**Calculated density and volume per atom of crystals of two elements**

For 12 crystals of two elements, the density and volume per atom were calculated with PBE, using VASP 6.6.1. The results are given in the table below. No calculation was needed for the mean atomic mass, since it follows from the formula.

| crystal | mean atomic mass (u) | density (g/cm³) | volume per atom (Å³) |
|---|---|---|---|
| Mg7O (Fm-3m) | 23.3 | 1.9 | 20.3 |
| CaSc2 (rutile) | 43.3 | 2.0 | 35.4 |
| Be2Se (I4/mmm) | 32.3 | 2.4 | 22.6 |
| KBr (NiAs type) | 59.5 | 2.6 | 37.9 |
| P4C (I-43m) | 27.2 | 3.2 | 14.2 |
| Mg8O7 (Fm-3m) | 20.4 | 3.3 | 10.3 |
| B3P (Cu3Au type) | 15.9 | 3.4 | 7.7 |
| BaSn2 (P-3m1) | 124.9 | 5.6 | 36.7 |
| SnSe2 (P6/mmm) | 92.2 | 6.0 | 25.4 |
| CdTe6 (R-3m) | 125.4 | 6.6 | 31.6 |
| AuSi3 (Cu3Au type) | 70.3 | 7.1 | 16.4 |
| Be5Ir (P6/mmm) | 39.5 | 7.4 | 8.8 |

The mean atomic mass and the volume per atom mostly move in the same direction. A crystal with a higher mean atomic mass usually also has a larger volume per atom. One exception: CdTe6 has a higher mean atomic mass than KBr (125.4 u against 59.5 u), while the volume per atom of CdTe6 is smaller (31.6 Å³ against 37.9 Å³). The largest volume per atom in the table belongs to KBr (37.9 Å³), and the smallest belongs to B3P (7.7 Å³).